## The band gap, effective electron mass and volume per atom of crystals that contain phosphorus

In the table that follows, 13 crystals that contain phosphorus are listed together with their band gap, effective electron mass and volume per atom, as calculated with PBE in VASP. The column of mean atomic masses is derived from the formulae and does not depend on the calculations. Volumes obtained with PBE are usually slightly larger than the measured ones, so the densities come out slightly too low.

| crystal | structure | mean atomic mass (u) | band gap (eV) | electron mass (mₑ) | volume per atom (Å³) |
|---|---|---|---|---|---|
| Ti2AlPd2P | R3m | 61.09 | 0.574 | 2.07 | 17.215 |
| Li2NbPO6 | R3 | 23.38 | 3.146 | 1.63 | 9.849 |
| KSiSn2P3 | Pmc2_1 | 56.79 | 1.092 | 0.46 | 27.343 |
| Sr3GaPO7 | P6_3mc | 39.63 | 3.029 | 0.46 | 16.626 |
| Li5PCl2 | P2/m | 17.07 | 1.677 | 0.43 | 18.447 |
| K4BeAsP | R3m | 38.76 | 0.987 | 0.28 | 33.950 |
| Al2Ga2BP5 | R3m | 35.91 | 0.771 | 0.22 | 19.054 |
| AlGa3P4 | Cm | 45.01 | 1.403 | 0.19 | 20.852 |
| Mg4Cd2P2ICl5 | I4/mmm | 49.15 | 0.302 | 0.19 | 23.048 |
| Ga2InP3 | R3 | 57.86 | 0.802 | 0.09 | 22.633 |
| GaIn3P4 | Pm | 67.26 | 0.519 | 0.06 | 24.967 |
| AlGa3In2As3P3 | P1 | 65.29 | 0.715 | 0.05 | 23.970 |
| Ga2InAsP2 | I-4m2 | 65.19 | 0.522 | 0.04 | 23.616 |

A tendency is seen for the mean atomic mass to decrease as the band gap increases: crystals with a larger band gap mostly show a lower mean atomic mass. The tendency does not hold for AlGa3In2As3P3 and Mg4Cd2P2ICl5. Here AlGa3In2As3P3 has the larger band gap (0.715 eV, against 0.302 eV for Mg4Cd2P2ICl5), but its mean atomic mass, 65.29 u, is higher than the 49.15 u found for Mg4Cd2P2ICl5. The band gap ranges from 0.302 eV for Mg4Cd2P2ICl5 to 3.146 eV for Li2NbPO6.